**Table of formation energy, volume per atom and net spin moment per atom for crystals that contain cobalt**

The formation energy, volume per atom and net spin moment per atom shown for these 6 crystals that contain cobalt come from PBE calculations run in VASP 6.6.1. No calculation is needed for the mean atomic mass, which the formula fixes.

| crystal | structure | mean atomic mass (u) | formation energy (eV/atom) | volume per atom (Å³) | net moment per atom (μB) |
|---|---|---|---|---|---|
| EuCo2Si2 | I4/mmm | 65.20 | -0.68 | 15.4 | 1.36 |
| LaCo4C | P6/mmm | 64.44 | -0.08 | 12.7 | 0.46 |
| La11In5Tl4Co4 | Cmmm | 131.47 | -0.38 | 27.5 | 0.00 |
| La2CrGa5Co2 | Ibam | 79.63 | -0.40 | 18.6 | 0.00 |
| Zr4Co4Ge7 | I4/mmm | 73.94 | -0.62 | 15.4 | 0.00 |
| Co2B | I4/mcm | 42.89 | -0.25 | 8.7 | 0.68 |

Averaged over the 3 crystals that contain lanthanum, the net spin moment per atom is 0.15 μB, against 0.68 μB for the rest. A larger net spin moment per atom mostly goes with a lower mean atomic mass. EuCo2Si2 has a larger net spin moment per atom than LaCo4C (1.36 μB against 0.46 μB). Its mean atomic mass, at 65.20 u, is nevertheless higher than the 64.44 u of LaCo4C.